# Computed maximum zone-centre phonon frequency without LO shift, formation energy and mean nearest-neighbour distance for a set of crystals of the CsCl type

The table below lists the maximum zone-centre phonon frequency without LO shift, formation energy and mean nearest-neighbour distance of 13 crystals of the CsCl type. All values were calculated with PET-OMat-S in UPET 0.3.1.

```
crystal  max. phonon at Γ, no LO shift (cm⁻¹)  formation energy (eV/atom)  mean nearest-neighbour distance (Å)
ThSb                                    111.9                     -0.7996                               3.3455
LaZn                                    112.8                     -0.3267                               3.2557
TmCd                                    105.3                     -0.3189                               3.2032
ThAs                                    131.2                     -1.0932                               3.1683
ThP                                     187.7                     -1.1756                               3.0758
HfMo                                    170.5                      0.0245                               2.8733
ZrCu                                    156.1                     -0.1196                               2.8274
NbRu                                    130.1                     -0.1436                               2.7530
MgCu                                    235.3                     -0.0935                               2.7214
VPt                                     118.8                     -0.2487                               2.6982
TiOs                                    220.4                     -0.7225                               2.6811
VMn                                     245.8                     -0.3127                               2.4878
FeSi                                    314.6                     -0.4933                               2.3860
```

The table suggests an inverse connection between maximum zone-centre phonon frequency without LO shift and mean nearest-neighbour distance. Crystals with a higher maximum zone-centre phonon frequency without LO shift usually show a smaller mean nearest-neighbour distance. The trend does not hold for ThP and VPt. Although the maximum zone-centre phonon frequency without LO shift of ThP is higher (187.7 cm⁻¹ compared with 118.8 cm⁻¹), its mean nearest-neighbour distance of 3.0758 Å is larger than the 2.6982 Å of VPt.